Table of elastic constant C13 and elastic constant C33 for crystals of space group R-3m

This table collects calculated elastic constant C13 and elastic constant C33 for 11 crystals of space group R-3m, obtained with PET-OMat-S in UPET 0.3.1.

```
crystal     C13 (GPa)  C33 (GPa)
BaAlAg2          19.3       62.2
Ge8Te4SeS3       33.5       62.3
Ac4CuHgGe2       36.4       70.7
Li2MgMnPd4       56.1      163.6
CuPdGe4          67.6       98.9
NiAuS2           70.5      302.1
ZnGeN2           77.5      390.8
Co4Rh            78.5      360.6
AlNi2Cu4Pt       95.7      304.1
Zr2FeNi3        100.0      254.4
V2SiC           131.4      326.9
```

- As a tendency, the elastic constant C13 increases with the elastic constant C33.
- ZnGeN2 has a higher elastic constant C33 than Zr2FeNi3, 390.8 GPa against 254.4 GPa. Its elastic constant C13 is nevertheless lower, 77.5 GPa against 100.0 GPa.
- The values of elastic constant C33 span from 390.8 GPa for ZnGeN2 down to 62.2 GPa for BaAlAg2.